# Results for crystals that contain antimony: bulk modulus, effective hole mass and shear modulus

We calculated bulk modulus, effective hole mass and shear modulus for 13 crystals that contain antimony. The method was LDA and the program was SIESTA 5.4.2. The results are collected in the table below.

```
crystal      structure  bulk modulus (GPa)  hole mass (mₑ)  shear modulus (GPa)
BSbO4         I4_1/amd               224.4           1.755               115.01
Na2SbPN4           I-4                95.8           1.570                49.60
GeSb2O6          P-31m               113.8           0.690                49.09
Ca4SbPO           I4mm                60.9           0.305                41.48
AlGaSbAs    I2_12_12_1                63.9           0.127                36.46
Al2SbAs          P-4m2                64.3           0.192                35.13
Al2SbAs            R3m                63.9           0.203                35.08
Al2GaSb2As        P3m1                60.9           0.128                34.25
NaLi5Sb2          P3m1                29.6           0.447                23.47
NaLi2Sb         P6_3mc                28.3           0.407                20.05
Na3Sb         P6_3/mmc                23.1           0.214                14.49
CsNa2Sb        Heusler                22.1           0.200                11.10
Na2LiSb         P6_3mc                20.9           0.268                10.98
```

For most crystals here, the shear modulus and the bulk modulus change in the same direction. A higher shear modulus usually comes with a higher bulk modulus. Ca4SbPO and Al2SbAs (P-4m2) go against this tendency. Ca4SbPO has the higher shear modulus of the two (41.48 GPa and 35.13 GPa), but its bulk modulus of 60.9 GPa is lower than that of Al2SbAs (P-4m2), which is 64.3 GPa. For the bulk modulus, the two ends of the range are BSbO4 and Na2LiSb. BSbO4 sits at the top with 224.4 GPa, and Na2LiSb sits at the bottom with 20.9 GPa. For the bulk modulus, a mean of 133.0 GPa holds for the 3 crystals that contain oxygen, and a mean of 47.3 GPa for the others.